## Crystals of space group Imm2: band gaps

Here are 8 crystals of space group Imm2 with their band gaps. The values come from HSE06 calculations run in VASP 6.6.1. Structures: relaxed earlier with r2SCAN, then used as they were. No calculation is behind the mean atomic mass. It is read off the formula.

```
crystal         mean atomic mass (u)  band gap (eV)
Ga5Sb3P2                          78            0.9
AgAu3Bi4O8                       104            2.2
AlGa4Sb5                          91            1.0
Ti3Al3Co2IrRu3                    70            0.7
HfTiSn2O8                         49            3.6
AlIn4Sb5                         110            0.7
GaIn4As5                          90            0.5
TaNbP2                            84            0.0
```

Mean atomic mass and band gap don't follow each other in any obvious way here. Of all the crystals here, TaNbP2 has the smallest band gap, 0.0 eV, and HfTiSn2O8 the largest, 3.6 eV. Whether all of these crystals can be made is not something these calculations show. A few exist only on paper.